### Values of defect formation energy, maximum shift of a host atom, outward shift of the neighbours and gap between filled and empty levels obtained for point defects in crystals that contain gold

This section records the defect formation energy, maximum shift of a host atom, outward shift of the neighbours and gap between filled and empty levels calculated for 9 point defects in crystals that contain gold. All values came from r2SCAN calculations carried out in the unnamed plane-wave code.

| crystal | crystal structure | defect | defect formation energy (eV) | max. shift of a host atom (Å) | mean outward shift of neighbours (Å) | gap between filled and empty levels (eV) |
|---|---|---|---|---|---|---|
| KAuS | Cmcm | S vacancy, cell of 23 atoms | 2.47 | 0.38 | -0.233 | 2.48 |
| Al2CuAuO4 | P-6m2 | O vacancy (next to 3 Al and 1 Cu), cell of 31 atoms | 6.05 | 0.34 | -0.085 | 1.37 |
| Au2SnS3 | Cc | S vacancy (site 1 of 3), cell of 35 atoms | 1.31 | 0.60 | -0.342 | 1.13 |
| AgAuO | Cmme | Au-on-Ag antisite, cell of 24 atoms | 0.43 | 0.14 | -0.104 | 0.79 |
| RbAuIBr2 | P-1 | Au-on-I antisite, cell of 30 atoms | 1.53 | 0.95 | -0.359 | 0.66 |
| AuSnAs | C2 | As-on-Au antisite, cell of 36 atoms | 1.19 | 0.18 | 0.036 | 0.00 |
| Sr2Au2AsP | P-6m2 | Au vacancy (next to 3 As), cell of 23 atoms | 0.67 | 0.10 | -0.095 | 0.00 |
| InAu7O4 | C2/m | Au vacancy (site 4 of 4), cell of 35 atoms | -0.22 | 0.12 | -0.071 | 0.00 |
| BaCaAu2Sb2 | P-3m1 | Ba vacancy, cell of 23 atoms | 3.83 | 0.09 | -0.015 | 0.00 |

A larger maximum shift of a host atom was usually found in the crystals whose gap between filled and empty levels was larger. Compared with the Au-on-I antisite in RbAuIBr2, the O vacancy in Al2CuAuO4 had a larger gap between filled and empty levels, 1.37 eV against 0.66 eV, and yet a smaller maximum shift of a host atom, 0.34 Å against 0.95 Å, contrary to the tendency.

Only neutral defects were considered, and the reference for exchanged atoms was the pure elements.